# Mean nearest-neighbour distance and density for a set of crystals of three elements

Below are mean nearest-neighbour distance and density of 17 crystals of three elements. They come from PBEsol calculations run in VASP. The formula of each crystal fixes its mean atomic mass. The calculations play no part in it.

```
crystal            mean nearest-neighbour distance (Å)  mean atomic mass (u)  density (g/cm³)
Li2MnF6 (P-42_1m)                                1.810                  20.3             3.00
Mg5CoO6 (P3m1)                                   1.966                  23.0             3.26
ScHO2 (Pnma)                                     1.431                  19.5             3.35
NaScTe2 (I4/mcm)                                 2.969                  80.8             4.51
Ge3SnS4 (Pm)                                     2.554                  58.1             4.66
BaInAs (I4_1md)                                  2.943                 109.0             5.80
SrHfSe3 (P4mm)                                   2.668                 100.6             6.00
Cu3SnO4 (P3m1)                                   1.973                  46.7             6.21
Zn2SnO3 (Immm)                                   2.117                  49.6             6.93
Nb3WO8 (Immm)                                    1.998                  49.2             7.12
Os2N3F3 (C2)                                     1.879                  59.9             8.16
Ti3Co8Mo (R3m)                                   2.433                  59.3             8.45
MgHf2B6 (R-3m)                                   2.023                  49.6             8.49
Ru4SiC3 (R3)                                     2.030                  58.5             8.59
TiTaGe2 (R-3m)                                   2.568                  93.5             9.05
CuBi2O4 (I4/mmm)                                 2.173                  77.9             9.55
TaW2Mo (C2/m)                                    2.738                 161.1            16.71
```

On the whole, the mean atomic mass follows the mean nearest-neighbour distance upward. The tendency does not hold for Zn2SnO3 and Os2N3F3. Zn2SnO3 has a larger mean nearest-neighbour distance (2.117 Å vs. 1.879 Å). Its mean atomic mass is nonetheless lower (49.6 u vs. 59.9 u). For the mean nearest-neighbour distance, ScHO2 marks the low end of the table and NaScTe2 the high end.